Calculated density of states near the Fermi level and work function of films that contain tungsten

The table below lists the density of states near the Fermi level and work function of 14 films that contain tungsten, which we calculate with AM05 in SIESTA 5.4.2. We take the structures from an earlier relaxation with PBEsol.

\begin{tabular}{lrrrr}
\hline
crystal & crystal structure & film & DOS within 0.2 eV of the Fermi level (states/eV per atom) & work function (eV) \\
\hline
WP2(100) & C2/m & 14.8 Å & 0.404 & 4.6 \\
WSi2(001) & I4/mmm & 7.8 Å & 0.600 & 4.4 \\
Ag2W3(010) & Fmmm & 8.9 Å & 0.758 & 4.4 \\
WMoSi4(100) & C2/m & 7.8 Å & 0.555 & 4.4 \\
WMoSi3Ge(010) & Amm2 & 6.8 Å & 0.697 & 4.2 \\
Ta3W2C5(11-20) & – & 8 Å, W at the surface & 0.576 & 4.1 \\
Ta2WSi6(001) & C222 & 19.6 Å & 0.494 & 3.9 \\
Nb2W3(110) & C2/m & 8.5 Å & 0.679 & 3.8 \\
W4Mo(0001) & R-3m & 13.6 Å & 0.561 & 3.8 \\
TiCuRuW(110) & P4mm & 4.4 Å & 0.908 & 3.8 \\
Ta2WMo2(100) & C2/m & 13.0 Å & 0.683 & 3.6 \\
AlWN2(11-20) & P3m1 & 8.9 Å & 0.281 & 3.5 \\
W2C(001) & Pbcn & 7.8 Å & 0.615 & 3.4 \\
ZrWC2(11-20) & P-6m2 & 9.1 Å & 0.590 & 2.9 \\
\hline
\end{tabular}

Across the table, density of states near the Fermi level and work function vary without a clear pattern between them. With 0.600 states/eV per atom and 0.590 states/eV per atom, WSi2(001) and ZrWC2(11-20) hardly differ in density of states near the Fermi level. Their work functions, 4.4 eV and 2.9 eV, differ clearly. Averaging the work function gives 3.5 eV over the 3 crystals that contain carbon and 4.0 eV over the others.